Calculated elastic constant C13 and elastic constant C11 for crystals of space group I422

Calculations with PET-OMat-S in UPET give the elastic constant C13 and elastic constant C11 of the 10 crystals of space group I422 shown in the table.

```
crystal  C13 (GPa)  C11 (GPa)
MnFeGe4      51.66      217.1
Al4CuIr      78.66      141.4
Al4CuRh      66.19      126.0
ScNbGe4      54.36      122.9
ScNbSn4      25.39      101.1
In4NiCu      59.74      100.6
In4CuPd      54.97       88.5
ScNbPb4      30.96       86.7
HgPdPb4      22.96       71.8
Nb2Se8I       4.73       17.9
```

Of all entries, MnFeGe4 has the highest elastic constant C11 (217.1 GPa) and Nb2Se8I the lowest (17.9 GPa). The elastic constant C11 and the elastic constant C13 tend to rise together: where the elastic constant C11 is higher, the elastic constant C13 is usually higher too. An exception: MnFeGe4 has a higher elastic constant C11 than In4NiCu (217.1 GPa and 100.6 GPa), but the elastic constant C13 of MnFeGe4, 51.66 GPa, is lower than that of In4NiCu, 59.74 GPa. Likewise, ScNbSn4 has a higher elastic constant C11 than In4CuPd, 101.1 GPa against 88.5 GPa, while the elastic constant C13 of ScNbSn4 is lower than that of In4CuPd, 25.39 GPa against 54.97 GPa.